**Maximum atomic spin moment, density of states near the Fermi level and change in volume per atom for vanadium-doped crystals**

The data set covers 7 vanadium-doped crystals. Their maximum atomic spin moment, density of states near the Fermi level and change in volume per atom are computed values, from PBE calculations run in the unnamed code.

| crystal | crystal structure | defect | max. spin moment of an atom (μB) | DOS within 0.4 eV of the Fermi level (states/eV per atom) | change in volume (%) |
|---|---|---|---|---|---|
| Si3Ge4Sn2C | Imm2 | V-doped, cell of 30 atoms | 1.582 | 0.231 | 0.52 |
| ZrHfCrN3 | P3m1 | V-doped, cell of 36 atoms | 2.001 | 0.318 | 0.40 |
| CdSnTe3 | R3m | V-doped, cell of 35 atoms | 1.600 | 0.604 | -0.35 |
| ZrTi2N3 | I4/mmm | V-doped, cell of 30 atoms | 0.697 | 0.425 | -0.36 |
| ZrTi3N4 | Cmmm | V-doped, cell of 32 atoms | 0.657 | 0.429 | -1.92 |
| In | hcp | V-doped, cell of 36 atoms | 2.974 | 0.541 | -1.94 |
| Zr2CrB2 | P4/mbm | V-doped, cell of 30 atoms | 0.737 | 0.662 | -2.43 |

On the whole, density of states near the Fermi level and change in volume per atom move in opposite directions: where the density of states near the Fermi level is higher, the change in volume per atom tends to be smaller. One counter-example is V-doped CdSnTe3, whose density of states near the Fermi level of 0.604 states/eV per atom is higher than the 0.429 states/eV per atom of V-doped ZrTi3N4. Even so, its change in volume per atom is larger, at -0.35 % compared with -1.92 %. Of the crystals listed, V-doped Zr2CrB2 has the smallest change in volume per atom (-2.43 %) and V-doped Si3Ge4Sn2C the largest (0.52 %).